Calculated band gap, longitudinal speed of sound and mean nearest-neighbour distance of crystals that contain oxygen

The following 8 crystals that contain oxygen are shown with band gap, longitudinal speed of sound and mean nearest-neighbour distance. The calculations used AM05+U and were run in VASP 6.6.1.

```
crystal             band gap (eV)  longitudinal speed of sound (km/s)  mean nearest-neighbour distance (Å)
GaInCu2O4 (P-3m1)             0.7                                5.54                                 1.89
Sr3NiO4 (Pm-3m)               0.8                                5.90                                 2.49
TiO2 (P4_2/mnm)               2.3                                9.40                                 1.97
SiO2 (P4_2/mnm)               5.4                               11.65                                 1.77
GeO2 (P4_2/mnm)               1.4                                8.24                                 1.90
ScGaCu2O4 (P-3m1)             1.3                                6.26                                 1.88
SnO2 (P4_2/mnm)               0.9                                6.79                                 2.07
BaSrTiSnO6 (F-43m)            3.1                                6.95                                 2.16
```

The longitudinal speed of sound and the band gap tend to go together. A higher longitudinal speed of sound usually comes with a larger band gap. TiO2 and BaSrTiSnO6 go against this. The longitudinal speed of sound of TiO2 is higher, 9.40 km/s against 6.95 km/s. Yet its band gap is smaller, 2.3 eV against 3.1 eV. The longitudinal speed of sound ranges from 5.54 km/s for GaInCu2O4 to 11.65 km/s for SiO2.